**Calculated density, mean nearest-neighbour distance, minimum direct gap and maximum zone-centre phonon frequency without LO shift for crystals of three elements**

Below you'll find density, mean nearest-neighbour distance, minimum direct gap and maximum zone-centre phonon frequency without LO shift for 21 crystals of three elements. These are calculated values (optB86b-vdW, run in VASP).

| crystal | structure | density (g/cm³) | mean nearest-neighbour distance (Å) | minimum direct gap (eV) | max. phonon at Γ, no LO shift (cm⁻¹) |
|---|---|---|---|---|---|
| Al2CS | R3m | 2.625 | 2.039 | 1.8 | 724 |
| HfNiSi | half-Heusler | 9.243 | 2.492 | 1.1 | 305 |
| SrCaO4 | I422 | 4.199 | 1.856 | 3.0 | 844 |
| LaAlO3 | cubic perovskite | 6.523 | 2.052 | 3.7 | 671 |
| ScInN2 | R-3m | 6.463 | 2.274 | 2.4 | 577 |
| GaInS2 | P-6m2 | 4.283 | 2.448 | 1.0 | 330 |
| HgGeS | P3m1 | 6.635 | 2.791 | 1.4 | 360 |
| ZrHfO4 | P-4m2 | 8.293 | 2.074 | 4.3 | 654 |
| Sc2InN3 | P-3m1 | 5.776 | 2.260 | 2.1 | 614 |
| HfSiO4 | F-43m | 3.228 | 1.681 | 4.6 | 1064 |
| NaHF2 | R-3m | 2.167 | 1.438 | 7.2 | 1579 |
| AlAuTe2 | I-42d | 6.588 | 2.676 | 0.2 | 304 |
| Ca2SiO4 | I4/mmm | 3.826 | 1.946 | 5.1 | 735 |
| Sc2AlN3 | P-3m1 | 4.247 | 2.163 | 1.8 | 698 |
| ZrSiO4 | F-43m | 2.147 | 1.685 | 4.7 | 1043 |
| Sc2AlN3 | I4/mmm | 4.186 | 2.099 | 0.4 | 711 |
| ZrHfSe4 | P-4m2 | 6.847 | 2.673 | 0.3 | 232 |
| Pb4TeSe3 | Pm-3m | 8.109 | 3.126 | 0.2 | 106 |
| BaSrTe2 | R-3m | 5.027 | 3.382 | 2.1 | 134 |
| TiSnS4 | P-3m1 | 3.879 | 2.507 | 0.6 | 366 |
| Al2TeSe | R3m | 3.853 | 2.565 | 1.2 | 437 |

The maximum zone-centre phonon frequency without LO shift ranges from 106 cm⁻¹ for Pb4TeSe3 up to 1579 cm⁻¹ for NaHF2. As a rule, a larger mean nearest-neighbour distance goes along with a lower maximum zone-centre phonon frequency without LO shift in this table, though it doesn't hold for every pair. Al2TeSe and GaInS2 go against it. The mean nearest-neighbour distance of Al2TeSe is larger than that of GaInS2 (2.565 Å and 2.448 Å), but the maximum zone-centre phonon frequency without LO shift of Al2TeSe is higher: 437 cm⁻¹ compared with 330 cm⁻¹. Likewise for HgGeS and HfNiSi, the mean nearest-neighbour distance is larger for HgGeS (2.791 Å, compared with 2.492 Å for HfNiSi), and still the maximum zone-centre phonon frequency without LO shift of HgGeS is higher (360 cm⁻¹, compared with 305 cm⁻¹).